# Ionisation energy and mean nearest-neighbour distance of films with (10-10) faces

For 8 films with (10-10) faces, the ionisation energy and mean nearest-neighbour distance were obtained from LDA calculations carried out in VASP, and the results are compiled below.

| crystal | crystal structure | film | ionisation energy (eV) | mean nearest-neighbour distance (Å) |
|---|---|---|---|---|
| ScAlN2(10-10) | R-3m | 4.3 Å | 3.736 | 1.919 |
| CdTe(10-10) | wurtzite | 15.7 Å | 5.380 | 2.750 |
| AlP(10-10) | wurtzite | 10.0 Å | 5.844 | 2.311 |
| InSb(10-10) | wurtzite | 3.9 Å | 5.020 | 2.773 |
| MgTe(10-10) | wurtzite | 11.9 Å | 6.008 | 2.716 |
| MgS(10-10) | P6_3mc | 10.3 Å | 6.256 | 2.362 |
| Mg2ZnO3(10-10) | P-3m1 | 5.1 Å | 6.063 | 1.883 |
| InN(10-10) | wurtzite | 12.2 Å | 5.394 | 2.091 |

The ionisation energies range from 3.736 eV for ScAlN2(10-10) to 6.256 eV for MgS(10-10). Within this table, the ionisation energy shows no systematic dependence on the mean nearest-neighbour distance. The 3 crystals that contain magnesium show a mean ionisation energy of 6.109 eV, compared with 5.075 eV for the remaining ones.